**The effective hole mass, formation energy and lattice parameter a of crystals of space group P3 that contain oxygen**

The table covers 6 crystals of space group P3 that contain oxygen. Its columns give the effective hole mass, formation energy and lattice parameter a, as calculated with r2SCAN in VASP. The mean atomic mass depends only on the formula. The calculations do not affect it.

| crystal | hole mass (mₑ) | formation energy (eV/atom) | mean atomic mass (u) | a (Å) |
|---|---|---|---|---|
| Ba2SrSi6N2O12 | 2.082 | -2.957 | 32.6 | 7.4932 |
| KNaTeO3 | 1.976 | -1.633 | 39.6 | 6.0466 |
| Si2GeSnO8 | 2.556 | -2.300 | 31.3 | 5.2283 |
| Si2GePbO8 | 3.028 | -2.060 | 38.7 | 5.2092 |
| Si3GeO8 | 1.907 | -2.712 | 23.7 | 5.0648 |
| HfSi2CO8 | 2.518 | -2.523 | 31.2 | 4.8159 |

The smallest lattice parameter a is found for HfSi2CO8, with 4.8159 Å. The largest is found for Ba2SrSi6N2O12, with 7.4932 Å. The lattice parameter a and the mean atomic mass tend to rise together. A larger lattice parameter a usually goes with a higher mean atomic mass. Ba2SrSi6N2O12 goes against this tendency when set beside KNaTeO3. Its lattice parameter a is larger (7.4932 Å against 6.0466 Å). Its mean atomic mass is lower (32.6 u against 39.6 u). The 3 crystals that contain germanium have a mean lattice parameter a of 5.1674 Å. The others have a mean of 6.1186 Å. A similar lattice parameter a does not mean a similar mean atomic mass. Si2GeSnO8 and Si2GePbO8 have a lattice parameter a of 5.2283 Å and 5.2092 Å, but a mean atomic mass of 31.3 u and 38.7 u.